Elastic constant C11 and shear modulus of crystals of space group R3m

Below are 10 crystals of space group R3m with their elastic constant C11 and shear modulus. The values come from MACE-MPA-0 calculations run in MACE. Unlike the other columns, the mean atomic mass needs no calculation. The formula fixes it.

| crystal | mean atomic mass (u) | C11 (GPa) | shear modulus (GPa) |
|---|---|---|---|
| GePb5C4 | 115.7 | 106 | 20 |
| Ga2In2Sb3As | 101.2 | 79 | 21 |
| TaNb2MoC3 | 71.2 | 485 | 92 |
| Sc2Hf3C4O | 68.9 | 412 | 137 |
| Al4Ag3 | 61.6 | 107 | 27 |
| Ga2In3AsN4 | 61.5 | 158 | 41 |
| TiBiO3 | 61.0 | 180 | 47 |
| NbGaC2 | 46.7 | 185 | 35 |
| ZrTi2NbN4 | 42.0 | 432 | 127 |
| Ti7NbC4 | 39.7 | 253 | 57 |

- As a rule here, the elastic constant C11 is higher in crystals whose shear modulus is higher.
- Not every crystal fits. Sc2Hf3C4O has the higher shear modulus (137 GPa, against 92 GPa for TaNb2MoC3) but the lower elastic constant C11 (412 GPa, against 485 GPa).
- Taken as a group, the 3 crystals that contain gallium have a mean shear modulus of 32 GPa. The remaining crystals have a mean of 72 GPa.
- Among these crystals, Sc2Hf3C4O has the highest shear modulus (137 GPa) and GePb5C4 the lowest shear modulus (20 GPa).